### Lattice parameter b, lattice parameter c and band gap of crystals of space group Ibam

The table lists the lattice parameter b, lattice parameter c and band gap of 8 crystals of space group Ibam, calculated with PBE in the unnamed plane-wave code.

```
crystal     b (Å)  c (Å)  band gap (eV)
K2NaInAs2  15.524   6.86            0.6
Cs2MnS2    13.988   6.53            1.2
K2GeAs2    13.506   6.67            0.8
K2TiAs2    13.489   6.55            0.3
Rb2MnS2    13.299   6.42            1.1
K2MnS2     12.716   6.30            1.0
Lu2Ni3Si5  10.952   5.61            0.0
LiAg3O2    10.004   5.74            0.8
```

Cs2MnS2 has the largest band gap in the table, 1.2 eV, and Lu2Ni3Si5 the smallest, 0.0 eV. In this table, band gap and lattice parameter b show no clear relation. Average band gap of the 3 crystals that contain sulfur: 1.1 eV. Of the others: 0.5 eV.

As a rule, PBE gives band gaps that are smaller than measured ones.